Calculated values of surface energy and mean nearest-neighbour distance across films with (11-20) faces

We report the surface energy and mean nearest-neighbour distance of 13 films with (11-20) faces. Every value results from a calculation with PBE in VASP.

```
crystal             crystal structure    film  surface energy (J/m²)  mean nearest-neighbour distance (Å)
LiCoO2(11-20)                  P6_3mc   4.3 Å                   1.91                               1.8424
LiAlO2(11-20)                    R-3m   5.6 Å                   1.87                               1.8531
WSiN2(11-20)                     P3m1   8.7 Å                   1.79                               1.8333
Al3CuPt(11-20)                   P3m1   4.2 Å                   1.21                               2.5227
TeO3(11-20)                      R-3c  12.6 Å                   1.01                               1.9219
Si2GeC(11-20)                    P3m1   7.1 Å                   0.76                               1.9992
GaAlP2(11-20)                    P3m1   9.7 Å                   0.73                               2.3511
NaYF4(11-20)                     R-3m   7.9 Å                   0.44                               2.2090
AlGaPN(11-20)                     R3m   3.5 Å                   0.39                               1.9497
Al3In2Sb4As(11-20)                R3m   4.4 Å                   0.34                               2.6304
KNaCl2(11-20)                    R-3m   6.4 Å                   0.26                               2.8627
AlInSbN(11-20)                    R3m   7.9 Å                   0.26                               2.1265
KBiS2(11-20)                     R-3m   4.2 Å                   0.20                               2.6959
```

LiCoO2(11-20) has the highest surface energy in the table (1.91 J/m²), and KBiS2(11-20) has the lowest surface energy (0.20 J/m²). A higher surface energy mostly goes with a smaller mean nearest-neighbour distance in this set. Al3CuPt(11-20) and AlGaPN(11-20) illustrate a departure: the surface energy is 1.21 J/m² for Al3CuPt(11-20) and 0.39 J/m² for AlGaPN(11-20), but the mean nearest-neighbour distance of Al3CuPt(11-20) (2.5227 Å) is larger than that of AlGaPN(11-20) (1.9497 Å). Averaged over the 3 crystals that contain oxygen, the surface energy is 1.60 J/m². The other crystals give a mean of 0.64 J/m².